Calculated surface energy and mean nearest-neighbour distance of films that contain bismuth

Using MACE with MACE-MPA-0, we computed the surface energy and mean nearest-neighbour distance of 6 films that contain bismuth, and the table reports the results.

```
crystal          crystal structure    film  surface energy (J/m²)  mean nearest-neighbour distance (Å)
SrBiIO2(100)                  Cmcm   8.8 Å                    0.9                                2.491
Y2BiO2(101)                 I4/mmm   7.4 Å                    0.6                                2.355
PtBiTe(001)                  P2_13  10.1 Å                    0.4                                2.734
Sr2SnBiP2(110)                P4mm  12.6 Å                    0.4                                2.712
InBi(010)                     Immm   9.3 Å                    0.3                                3.104
Ge2BiSbTe5(010)                 Cm  12.1 Å                    0.1                                2.842
```

- The mean nearest-neighbour distance and the surface energy broadly move in opposite directions: a larger mean nearest-neighbour distance usually goes with a lower surface energy.
- SrBiIO2(100) runs against this trend. Its mean nearest-neighbour distance is larger than that of Y2BiO2(101) (2.491 Å against 2.355 Å), yet its surface energy is higher (0.9 J/m² against 0.6 J/m²).
- The values of the surface energy span a range between Ge2BiSbTe5(010), at 0.1 J/m², and SrBiIO2(100), at 0.9 J/m².